## Results for films that contain oxygen: band gap and mean nearest-neighbour distance

We ran r2SCAN calculations in VASP 6.6.1 for 15 films that contain oxygen, and the table shows the resulting band gap and mean nearest-neighbour distance.

| crystal | crystal structure | film | band gap (eV) | mean nearest-neighbour distance (Å) |
|---|---|---|---|---|
| KAlMo2O8(10-10) | P-3m1 | 9.7 Å | 0.7 | 1.809 |
| Sr2MgWO6(100) | I4/m | 5.5 Å | 3.1 | 1.953 |
| LaCuO2(11-20) | R-3m | 3.8 Å | 2.7 | 1.896 |
| Sr2CuO4(001) | I4/mmm | 18.3 Å | 0.0 | 2.094 |
| TiNbO4(100) | Cmmm | 13.2 Å | 0.0 | 1.913 |
| RhO2(110) | rutile | 9.5 Å | 0.0 | 1.939 |
| NaNO2(010) | Imm2 | 10.8 Å | 2.3 | 1.535 |
| ZrHfO4(010) | Pmmn | 7.1 Å | 4.0 | 2.012 |
| TiGeO4(100) | P-42_1m | 6.8 Å | 2.8 | 1.846 |
| In2O3(010) | Pbcn | 11.1 Å | 0.7 | 2.116 |
| LaNbO4(001) | I4_1/a | 5.9 Å | 4.7 | 1.944 |
| Cs2O(11-20) | R-3m | 18.6 Å | 1.1 | 2.768 |
| CuBiSeO(100) | P4/nmm | 7.8 Å | 0.7 | 2.266 |
| SbO2(001) | C2/c | 6.5 Å | 0.0 | 1.992 |
| Nb2O5(010) | Pmmn | 19.5 Å | 1.6 | 1.859 |

The mean nearest-neighbour distance does not follow the band gap in any obvious pattern within this set. The mean nearest-neighbour distance spans from 1.535 Å for NaNO2(010) up to 2.768 Å for Cs2O(11-20).